The table below lists the band gap, formation energy and mean nearest-neighbour distance of 12 crystals that contain yttrium, calculated with r2SCAN in VASP.

```
crystal      structure  band gap (eV)  formation energy (eV/atom)  mean nearest-neighbour distance (Å)
Y3AlF12          Im-3m          7.389                      -4.216                                1.997
Y2HfO5            Cmcm          4.737                      -3.913                                2.107
Y2Si2O7           C2/m          5.443                      -3.555                                1.741
YScTaNbO8           P2          4.155                      -3.489                                1.960
LaYAl2O6        P2_1/c          3.998                      -3.428                                1.851
LuYCl6           Fm-3m          4.637                      -2.510                                2.587
YSc4N5            Immm          0.375                      -2.135                                2.256
YN           rock salt          0.597                      -2.029                                2.448
Y2Sc5InN8           Pm          0.805                      -1.838                                2.279
YTi2S4I         P4/mmm          0.000                      -1.521                                2.474
Na3YIn2S6         C2/m          2.542                      -1.443                                2.710
Y2Sc2AlInP6       P2/m          0.000                      -1.145                                2.698
```

In terms of formation energy, Y2Sc2AlInP6 comes out on top with -1.145 eV/atom, and Y3AlF12 at the bottom with -4.216 eV/atom. A larger band gap mostly goes together with a lower formation energy in this table. A counterexample is given by Na3YIn2S6 and YSc4N5. Although Na3YIn2S6 has the larger band gap (2.542 eV against 0.375 eV), a higher formation energy is obtained for it (-1.443 eV/atom against -2.135 eV/atom).